For 7 point defects in crystals that contain nitrogen, the maximum shift of a host atom, defect formation energy and density of states near the Fermi level below were computed with PBE using VASP.

| crystal | crystal structure | defect | max. shift of a host atom (Å) | defect formation energy (eV) | DOS within 0.4 eV of the Fermi level (states/eV per atom) |
|---|---|---|---|---|---|
| TiWN | P31m | Ti interstitial, cell of 28 atoms | 0.59 | 6.60 | 0.534 |
| TaNbN2 | P-6m2 | N interstitial, cell of 33 atoms | 0.62 | 4.59 | 0.149 |
| Zr3CN | R3c | Zr vacancy, cell of 29 atoms | 0.25 | 4.23 | 0.608 |
| In2PN | R3m | In vacancy (next to 3 N and 1 P), cell of 27 atoms | 0.51 | 3.53 | 0.340 |
| HfTi2CN2 | P3m1 | B interstitial, cell of 25 atoms | 0.52 | 3.32 | 0.349 |
| Nb5CN4 | I4/m | Nb vacancy (next to 1 C and 5 N), cell of 29 atoms | 0.17 | 0.84 | 0.355 |
| W4MoN5 | P-6m2 | N vacancy (site 2 of 3), cell of 39 atoms | 0.12 | -0.58 | 0.447 |

The maximum shift of a host atom is largest for the N interstitial in TaNbN2, at 0.62 Å, and smallest for the N vacancy in W4MoN5, at 0.12 Å. In most pairs of crystals, the one with the higher defect formation energy also has the larger maximum shift of a host atom. The trend fails for the Zr vacancy in Zr3CN against the B interstitial in HfTi2CN2. With the higher defect formation energy (4.23 eV against 3.32 eV), the Zr vacancy in Zr3CN has the smaller maximum shift of a host atom (0.25 Å against 0.52 Å).

Defects are neutral, and the pure elements serve as the source and sink of atoms.